Calculations with PBEsol in VASP gave the volume per atom, density and formation energy of 9 crystals of space group C2/m shown in the table.

```
crystal	volume per atom (Å³)	density (g/cm³)	formation energy (eV/atom)
La5SbN4	21.94	6.6	-1.280
Li4MgGeO4	9.29	3.4	-1.723
ZrTiSn2S8	22.14	4.0	-0.872
BaSi2O5	11.32	5.0	-2.788
Au4Mo	16.66	17.6	0.243
GaIn3Cu4O8	13.00	6.4	-1.225
YGaInP3	19.92	5.1	-0.424
Fe5Ni	11.08	8.4	0.039
FeNi3	10.58	9.1	-0.027
```

Formation energy: maximum 0.243 eV/atom for Au4Mo, minimum -2.788 eV/atom for BaSi2O5. Crystals with a higher formation energy tend to have a higher density. The tendency does not hold for ZrTiSn2S8 compared with La5SbN4. Although ZrTiSn2S8 has the higher formation energy (-0.872 eV/atom, against -1.280 eV/atom for La5SbN4), its density of 4.0 g/cm³ is lower than the 6.6 g/cm³ of La5SbN4. Mean formation energy: -1.912 eV/atom for the 3 crystals that contain oxygen, -0.387 eV/atom for the rest.